Table of band gap, density and formation energy for crystals of space group Immm that contain oxygen

The table below lists the band gap, density and formation energy of 7 crystals of space group Immm that contain oxygen. All values were calculated with r2SCAN in GPAW 26.7.0.

| crystal | band gap (eV) | density (g/cm³) | formation energy (eV/atom) |
|---|---|---|---|
| TiSi2GeO8 | 2.1 | 4.75 | −2.610 |
| SiSn3O8 | 2.3 | 6.48 | −2.028 |
| Sr2PdO3 | 0.5 | 6.01 | −2.257 |
| HfSiSn2O8 | 3.0 | 7.11 | −2.473 |
| Nb3RuO8 | 0.0 | 6.13 | −2.490 |
| HfTi2SiO8 | 2.3 | 5.77 | −3.208 |
| Zr3SiO8 | 3.1 | 5.18 | −3.365 |

As a rule, crystals with a higher formation energy also have a higher density, though the tendency is not strict. One exception is TiSi2GeO8. Its formation energy is higher than that of HfTi2SiO8 (−2.610 eV/atom against −3.208 eV/atom), yet its density is lower (4.75 g/cm³ against 5.77 g/cm³). The highest density in the table belongs to HfSiSn2O8 (7.11 g/cm³). The lowest density belongs to TiSi2GeO8 (4.75 g/cm³). These results do not tell us whether every crystal here can be made. A few of them exist only on paper.